Values of formation energy, longitudinal speed of sound and shear modulus calculated for crystals of space group Cm that contain sulfur

Listed below are the formation energy, longitudinal speed of sound and shear modulus of 6 crystals of space group Cm that contain sulfur, as calculated with PBEsol using VASP.

```
crystal       formation energy (eV/atom)  longitudinal speed of sound (km/s)  shear modulus (GPa)
GaAgHg2Se3S                        −0.31                                 3.4                16.61
CdHg3S4                            −0.28                                 3.4                16.04
Cd4TeS3                            −0.53                                 3.8                15.66
ZnIn2SeS3                          −0.62                                 3.9                21.95
Mg2SeS                             −1.31                                 5.2                16.07
Zn3Al3As2PS3                       −0.65                                 5.8                37.95
```

The formation energy is highest for CdHg3S4 (−0.28 eV/atom) and lowest for Mg2SeS (−1.31 eV/atom). Where the longitudinal speed of sound is higher, the formation energy is mostly lower. One deviation from the trend is found when Zn3Al3As2PS3 is compared with Mg2SeS: with a higher longitudinal speed of sound (5.8 km/s against 5.2 km/s), Zn3Al3As2PS3 nevertheless has a formation energy that is higher (−0.65 eV/atom against −1.31 eV/atom).